For 9 crystals that contain sodium, the table gives the band gap, density and volume per atom as calculated in VASP 6.6.1 at the r2SCAN+rVV10 level.

| crystal | structure | band gap (eV) | density (g/cm³) | volume per atom (Å³) |
|---|---|---|---|---|
| Na2PdI6 | I4/mmm | 0.000 | 4.691 | 35.945 |
| NaCuI2 | R-3m | 1.880 | 5.170 | 27.330 |
| NaSn2As2 | R-3m | 0.000 | 5.357 | 25.432 |
| Na2ClF | P4/mmm | 6.192 | 2.409 | 17.309 |
| NaAuC2N2 | R-3 | 1.526 | 4.524 | 16.638 |
| NaB | P6_3/mmc | 0.000 | 1.888 | 14.867 |
| Na2O | antifluorite | 2.665 | 2.515 | 13.639 |
| Na2TaNbO6 | R3 | 3.245 | 5.804 | 11.898 |
| NaF | rock salt | 7.409 | 2.960 | 11.778 |

Na2TaNbO6 has the highest density in the table, 5.804 g/cm³, and NaB has the lowest density, 1.888 g/cm³. No clear trend links the density to the volume per atom across these crystals. The density of a crystal is its mean atomic mass over its volume per atom. For masses in u and volumes in Å³, the factor 1.6605 converts this ratio to g/cm³.